For 9 crystals of space group R-3m that contain oxygen, the formation energies given below were obtained from PBEsol calculations carried out in CP2K 2026.2. The mean atomic mass listed in the table is obtained from the formula and does not depend on the calculations.

```
crystal    mean atomic mass (u)  formation energy (eV/atom)
MgO                          20                     -2.6910
AgBiO2                       87                     -0.6318
NaScO2                       25                     -2.6637
LiAlO2                       16                     -2.7961
MgTc4O8                      42                     -1.4877
ScAuO2                       68                     -2.2707
MgTi4O8                      26                     -2.9191
K2ZnC2O6                     24                     -1.6135
Cu2H3BrO3                    29                     -0.7693
```

Mean atomic mass and formation energy are positively correlated in this set: crystals whose mean atomic mass is higher mostly have a higher formation energy. This does not apply to every pair. ScAuO2 has a higher mean atomic mass than Cu2H3BrO3 (68 u and 29 u) and nevertheless a lower formation energy (-2.2707 eV/atom and -0.7693 eV/atom).